The table below lists the volume per atom, minimum direct gap and formation energy of 8 crystals of space group Cmcm that contain nitrogen, calculated with PBEsol in VASP.

\begin{tabular}{lrrr}
\hline
crystal & volume per atom (Å³) & minimum direct gap (eV) & formation energy (eV/atom) \\
\hline
GaIn2N3 & 13.5 & 0.16 & -0.0363 \\
BiCN2F & 12.6 & 1.50 & -0.5290 \\
Mg3VN3 & 11.8 & 0.51 & -0.9300 \\
Nb3N5 & 12.6 & 1.00 & -1.0251 \\
Ta3N5 & 12.7 & 1.38 & -1.1735 \\
Ca3VN3 & 15.5 & 1.01 & -1.1766 \\
ScCN2F & 10.3 & 1.81 & -1.5675 \\
LaCN2F & 12.9 & 2.60 & -1.7602 \\
\hline
\end{tabular}

As a rule, though not without exceptions, a higher formation energy is accompanied by a smaller minimum direct gap. The trend does not hold for all pairs. The formation energy of BiCN2F is higher than that of Nb3N5 (-0.5290 eV/atom against -1.0251 eV/atom), but its minimum direct gap is larger (1.50 eV against 1.00 eV). Of all crystals listed, LaCN2F shows the largest minimum direct gap (2.60 eV). At the other end of the range stands GaIn2N3, with 0.16 eV. Calculations of this kind do not show whether all of these crystals can be made. Some of them exist only on paper.